## Effective electron mass and band gap calculated for crystals that contain antimony

The following table contains effective electron mass and band gap for 12 crystals that contain antimony. The values were calculated with the unnamed plane-wave code at the r2SCAN level.

| crystal | electron mass (mₑ) | band gap (eV) |
|---|---|---|
| LaSbO4 (Pbcn) | 0.55 | 3.852 |
| Li2TaSbO6 (R-3) | 0.65 | 3.783 |
| K4TaSbO6 (P3) | 1.32 | 3.521 |
| ZnCdSb2O7 (Imma) | 0.23 | 1.526 |
| Cs3K2AgSb2 (R-3m) | 0.21 | 1.519 |
| ZrCoSb (half-Heusler) | 1.66 | 1.219 |
| Zn3Ga3SbAs2S3 (Cm) | 0.15 | 1.073 |
| MgSiSbAs (I2_12_12_1) | 0.19 | 1.020 |
| AlGa2Sb2As (C222_1) | 0.06 | 0.788 |
| GaAlSb2 (Pmn2_1) | 0.16 | 0.784 |
| Cu4Bi3SbS8 (Pm) | 0.50 | 0.747 |
| AlGaSbP (I-4m2) | 0.13 | 0.714 |

The largest band gap in the table is found for LaSbO4 (3.852 eV), the smallest for AlGaSbP (0.714 eV). Crystals with a larger effective electron mass tend to have a larger band gap as well. This tendency is not followed by Cu4Bi3SbS8 and Zn3Ga3SbAs2S3. Although Cu4Bi3SbS8 has the larger effective electron mass (0.50 mₑ against 0.15 mₑ), its band gap is smaller (0.747 eV against 1.073 eV). For ZrCoSb relative to LaSbO4, too, the tendency is not observed. With 1.66 mₑ against 0.55 mₑ, the effective electron mass of ZrCoSb is larger, whereas its band gap of 1.219 eV is smaller than the value of 3.852 eV found for LaSbO4. For the 4 crystals that contain oxygen, the band gap averages 3.171 eV, whereas the remaining crystals average 0.983 eV.